### Crystals of space group Pm-3, computed density of states near the Fermi level and mean nearest-neighbour distance

Calculated density of states near the Fermi level and mean nearest-neighbour distance for 11 crystals of space group Pm-3 follow. Method: PBE, program: VASP. Mean atomic mass is not a calculated result. It follows from the formula.

| crystal | mean atomic mass (u) | DOS within 0.2 eV of the Fermi level (states/eV per atom) | mean nearest-neighbour distance (Å) |
|---|---|---|---|
| V6FeAu | 69.8 | 1.06 | 2.38 |
| V6FeNi | 52.5 | 0.88 | 2.38 |
| V6FePd | 58.5 | 0.85 | 2.39 |
| V6FePt | 69.6 | 0.75 | 2.39 |
| V6OsGe | 71.1 | 0.87 | 2.44 |
| Ti6ZnNi | 51.4 | 1.35 | 2.53 |
| AuIrMo6 | 120.6 | 1.08 | 2.54 |
| GaMo6Bi | 106.8 | 0.54 | 2.55 |
| ZnNiW6 | 153.4 | 0.78 | 2.55 |
| Nb6ZnNi | 85.2 | 1.45 | 2.60 |
| Mo6SnPb | 112.7 | 0.62 | 2.62 |

In most pairs of crystals, the one with the larger mean nearest-neighbour distance also has the higher mean atomic mass. Ti6ZnNi and V6FeAu break the pattern. Mean nearest-neighbour distance: 2.53 Å for Ti6ZnNi, 2.38 Å for V6FeAu. Mean atomic mass: 51.4 u for Ti6ZnNi, 69.8 u for V6FeAu, so the mean atomic mass of Ti6ZnNi is lower. A further case runs against the trend. AuIrMo6 has a mean nearest-neighbour distance of 2.54 Å and a mean atomic mass of 120.6 u, while Nb6ZnNi has 2.60 Å and 85.2 u, so Nb6ZnNi has the larger mean nearest-neighbour distance of the two, yet its mean atomic mass is lower.